Computed maximum shift of a host atom, outward shift of the neighbours and defect formation energy for point defects in crystals that contain germanium

Calculations with PET-OMat-S in UPET gave the maximum shift of a host atom, outward shift of the neighbours and defect formation energy of 13 point defects in crystals that contain germanium, which are collected in the table below.

```
crystal     crystal structure                                                                                         defect  max. shift of a host atom (Å)  mean outward shift of neighbours (Å)  defect formation energy (eV)
GeSn                     P3m1                                                     Ge vacancy (site 2 of 3), cell of 23 atoms                           1.98                                 -0.53                          0.49
SiGe2                    C2/m  Ge vacancy (next to 3 Ge and 1 Si), +0.5% biaxial strain in the (001) plane, cell of 35 atoms                           0.37                                 -0.32                          2.73
Si3Ge                      Cm                                                     Si vacancy (site 1 of 9), cell of 35 atoms                           0.42                                 -0.21                          3.34
Ge2Sn                    P3m1                                              Ge-on-Sn antisite (site 2 of 2), cell of 24 atoms                           0.13                                 -0.12                          0.12
NiPdGe                 Pmn2_1                                                     Pd vacancy (site 2 of 2), cell of 23 atoms                           0.30                                 -0.09                          0.94
Ge4Te2SeS                  Pm     Se-on-Te antisite (site 1 of 2), −1.5% biaxial strain in the (010) plane, cell of 32 atoms                           0.13                                 -0.07                         -0.40
FeCu2GeS4               I-42m                                                                   Cu vacancy, cell of 31 atoms                           0.08                                 -0.05                          0.39
MoSiGe                   I4mm                                                                   Ge vacancy, cell of 26 atoms                           0.17                                 -0.01                          1.90
CaBe2Ge2               P4/nmm                                                     Ge vacancy (4-fold site), cell of 29 atoms                           0.11                                  0.03                          0.61
SiGe3Sn2                 P3m1                                                            Ge-on-Si antisite, cell of 24 atoms                           0.05                                  0.05                         -0.21
SrCaGe                   Pnma                                                                   Ca vacancy, cell of 23 atoms                           0.32                                  0.13                          2.02
Si13Ge3                   R3m                                                     Si vacancy (site 3 of 5), cell of 31 atoms                           0.88                                  0.21                          2.99
Si4Ge2SnC3                R3m                                              Sn-on-Si antisite (site 3 of 4), cell of 30 atoms                           0.23                                  0.23                          0.09
```

The defect formation energy ranged from -0.40 eV for the Se-on-Te antisite in Ge4Te2SeS to 3.34 eV for the Si vacancy in Si3Ge. The defect formation energy and the maximum shift of a host atom generally rose together: a higher defect formation energy mostly went with a larger maximum shift of a host atom. This tendency did not hold for the Ge vacancy in CaBe2Ge2 and the Sn-on-Si antisite in Si4Ge2SnC3. Although the Ge vacancy in CaBe2Ge2 had the higher defect formation energy (0.61 eV against 0.09 eV), its maximum shift of a host atom of 0.11 Å was smaller than the 0.23 Å of the Sn-on-Si antisite in Si4Ge2SnC3. For the 4 crystals in the table that contain tin, the defect formation energy averaged 0.12 eV. The remaining crystals averaged 1.61 eV.

All defects were treated as neutral, and their energies referred to atoms exchanged with the pure elements.